# Ionisation energy, electron affinity and band gap of films that contain zinc

We list 13 films that contain zinc in the table below. Each row shows the ionisation energy, electron affinity and band gap of one crystal. These values were computed with HSE06@PBE in GPAW. The crystal structures had been relaxed beforehand with a different method, PBE.

| crystal | crystal structure | film | ionisation energy (eV) | electron affinity (eV) | band gap (eV) |
|---|---|---|---|---|---|
| K4ZnP2(11-20) | R-3m | 5.7 Å | 2.5 | 1.430 | 1.1 |
| ZnCd2Te3(11-20) | P3m1 | 9.2 Å | 5.8 | 3.641 | 2.1 |
| Mg4ZnS5(100) | C2/m | 15.9 Å | 5.8 | 3.426 | 2.3 |
| ZnTe(110) | zinc blende | 4.4 Å | 5.9 | 2.807 | 3.1 |
| Zn2TeSe(11-20) | R3m | 8.4 Å | 6.0 | 3.532 | 2.5 |
| Mg2Zn8Te5S5(11-20) | – | 8 Å, Te at the surface | 6.2 | 3.053 | 3.1 |
| MgZnO2(11-20) | P-6m2 | 5.3 Å | 6.3 | 3.373 | 2.9 |
| ZnCdSe2(11-20) | R3m | 8.4 Å | 6.4 | 4.008 | 2.3 |
| Zn2CdSe3(11-20) | P3m1 | 4.2 Å | 6.5 | 3.445 | 3.1 |
| ZnS(10-10) | P6_3mc | 16.7 Å | 6.7 | 3.690 | 3.0 |
| ZnGeN2(010) | Pna2_1 | 16.2 Å | 7.0 | 4.125 | 2.8 |
| CdZnS2(11-20) | P3m1 | 4.0 Å | 7.1 | 3.397 | 3.7 |
| ZnBeO2(110) | I-42d | 9.1 Å | 7.8 | 3.360 | 4.4 |

Crystals with a higher ionisation energy mostly have a larger band gap as well. Compare ZnCdSe2(11-20) with ZnTe(110). The ionisation energy is higher for ZnCdSe2(11-20) (6.4 eV against 5.9 eV). The band gap is smaller for ZnCdSe2(11-20) (2.3 eV against 3.1 eV). This runs against the tendency. No crystal in the table has a band gap above that of ZnBeO2(110), which is 4.4 eV. None has a band gap below that of K4ZnP2(11-20), which is 1.1 eV.